**Calculated mean nearest-neighbour distance and surface energy of films with (101) faces that contain oxygen**

The 6 films with (101) faces that contain oxygen in the following table are characterised by their mean nearest-neighbour distance and surface energy, each value being the result of a calculation with rigid-ion Morse in LAMMPS 22 Jul 2025.

| crystal | crystal structure | film | mean nearest-neighbour distance (Å) | surface energy (J/m²) |
|---|---|---|---|---|
| ZrSiO4(101) | I4_1/a | 12.9 Å | 1.709 | 2.330 |
| ZrGeO4(101) | I4_1/a | 4.4 Å | 1.763 | 1.647 |
| GeO2(101) | rutile | 4.8 Å | 1.764 | 2.003 |
| SnO2(101) | rutile | 10.7 Å | 2.007 | 2.023 |
| Sr3Al2O6(101) | I4/mmm | 11.0 Å | 2.020 | 0.997 |
| Ba3Sc2O6(101) | I4/mmm | 12.1 Å | 2.240 | 0.876 |

The largest mean nearest-neighbour distance in the table belongs to Ba3Sc2O6(101) and the smallest to ZrSiO4(101), the two values being 2.240 Å and 1.709 Å. The surface energy and the mean nearest-neighbour distance tend to run in opposite directions: where the surface energy is higher, the mean nearest-neighbour distance is mostly smaller. The tendency does not hold everywhere. Compared with ZrGeO4(101), SnO2(101) has the higher surface energy (2.023 J/m² against 1.647 J/m²) but a mean nearest-neighbour distance that is larger, 2.007 Å against 1.763 Å.